# Calculated volume per atom, density of states near the Fermi level and density of crystals of four elements

The table lists volume per atom, density of states near the Fermi level and density for 13 crystals of four elements, calculated with PBE in VASP. The mean atomic mass is not a calculated result. It follows from the chemical formula.

| crystal | structure | mean atomic mass (u) | volume per atom (Å³) | DOS within 0.2 eV of the Fermi level (states/eV per atom) | density (g/cm³) |
|---|---|---|---|---|---|
| ZnAl3FeNi3 | P4mm | 47.3 | 12.008 | 0.59 | 6.538 |
| Li2IrOsO6 | R-3 | 49.2 | 10.055 | 0.44 | 8.130 |
| ZrTi2TaN4 | P4mm | 53.0 | 10.613 | 0.42 | 8.291 |
| Zr2TiPdSi4 | Pm | 56.1 | 16.773 | 0.58 | 5.557 |
| SrCaTa2O6 | I-42m | 58.6 | 13.054 | 0.27 | 7.449 |
| Ni2Pd2SiGe | P-6m2 | 71.8 | 13.185 | 0.56 | 9.046 |
| Na2Zn2AgAu | P-6m2 | 80.3 | 19.890 | 0.32 | 6.701 |
| HfNb2WSi4 | Pm | 82.6 | 15.659 | 0.56 | 8.755 |
| GaInSbP | P3m1 | 84.3 | 28.147 | 0.17 | 4.974 |
| TaRe2Mo2P5 | Amm2 | 90.0 | 14.693 | 0.52 | 10.173 |
| RuMoTe2Se2 | P2/m | 101.7 | 21.923 | 0.47 | 7.703 |
| Ni3Ag2AuSn2 | Pmm2 | 103.3 | 16.011 | 0.55 | 10.711 |
| CaZrIn3Sn3 | P4mm | 104.0 | 25.282 | 0.50 | 6.830 |

A larger volume per atom mostly goes with a higher mean atomic mass in this table. The tendency does not hold for Zr2TiPdSi4 compared with TaRe2Mo2P5. With volume per atom values of 16.773 Å³ and 14.693 Å³, their mean atomic masses are 56.1 u and 90.0 u, so the mean atomic mass of Zr2TiPdSi4 is lower. With PBE, volumes are usually slightly overestimated and densities correspondingly slightly underestimated.